Table of bulk modulus, density and Young's modulus for crystals of space group R-3m

This entry lists 8 crystals of space group R-3m together with their bulk modulus, density and Young's modulus, which I obtained from SevenNet-0 calculations in SevenNet.

```
crystal,bulk modulus (GPa),density (g/cm³),Young's modulus (GPa)
Mg4Zn3O7,152,4.867,181
Sn4Bi3SbO14,154,7.839,173
Ti2MnNi3O8,149,4.919,143
InFe2Co4Pb,178,10.219,100
Mg2SeS,69,3.414,82
LiScF4,59,3.089,66
Cd2SeS,66,6.258,62
Ni4RuSi10,151,4.978,51
```

The bulk modulus ranges from 59 GPa for LiScF4 to 178 GPa for InFe2Co4Pb. As a rule, a higher bulk modulus goes with a higher density in this table. Mg4Zn3O7 does not fit this: its bulk modulus is higher than that of Cd2SeS (152 GPa against 66 GPa), yet its density is lower (4.867 g/cm³ against 6.258 g/cm³). I note that Sn4Bi3SbO14 and Ni4RuSi10 share nearly the same bulk modulus (154 GPa, 151 GPa) but differ clearly in density (7.839 g/cm³, 4.978 g/cm³).